The band gap, density, bulk modulus and shear modulus of 11 crystals of three elements, calculated at the rev-vdW-DF2 level with VASP 6.6.1, are listed in the table.

```
crystal,structure,band gap (eV),density (g/cm³),bulk modulus (GPa),shear modulus (GPa)
Si4TeS7,P1,1.9,2.5,15.22,7
InGeTe3,P-31m,0.2,5.9,25.43,14
Ga2TeSe,R3m,0.3,5.2,26.77,16
GaInS2,Cm,1.3,4.7,33.22,22
ZrSeS,P2/m,0.3,4.7,35.18,25
Ni2SeS,P4mm,0.0,5.6,36.57,15
LaTeCl,P6_3mc,2.1,5.0,42.88,17
Fe2SeS,P4mm,0.0,5.4,46.30,28
ScPdSb,half-Heusler,0.3,7.1,104.79,47
ScPtSb,half-Heusler,0.6,9.4,118.21,54
Ta3AlC,Pm-3m,0.0,12.4,213.31,7
```

The bulk moduli range from 15.22 GPa for Si4TeS7 to 213.31 GPa for Ta3AlC. A higher bulk modulus is generally accompanied by a higher density, although the trend is not strict. An exception is provided by LaTeCl and InGeTe3: LaTeCl has the higher bulk modulus (42.88 GPa against 25.43 GPa), yet its density is lower (5.0 g/cm³ against 5.9 g/cm³). A mean bulk modulus of 27.57 GPa is found for the 4 crystals that contain tellurium, and of 83.94 GPa for the others.